### Surface energy and work function computed for films with (001) faces

Calculations with r2SCAN+D3(BJ) in the unnamed code were carried out for 6 films with (001) faces, and the resulting surface energy and work function are tabulated below.

| crystal | crystal structure | film | surface energy (J/m²) | work function (eV) |
|---|---|---|---|---|
| InAu3Sb2(001) | I4/mmm | 8.6 Å | 0.494 | 4.584 |
| SrSi2(001) | P4_132 | 8.2 Å | 1.099 | 3.613 |
| RuP3(001) | P-1 | 3.6 Å | 1.740 | 5.198 |
| Ti2AlO5(001) | Cmcm | 14.5 Å | 1.867 | 3.163 |
| TiSi2(001) | Fddd | 10.6 Å | 2.416 | 3.696 |
| W2MoSi6(001) | C222 | 6.6 Å | 2.631 | 4.248 |

RuP3(001) has the largest work function of the table, 5.198 eV, and Ti2AlO5(001) the smallest, 3.163 eV. Sorting by the work function does not bring the surface energy into any recognisable order.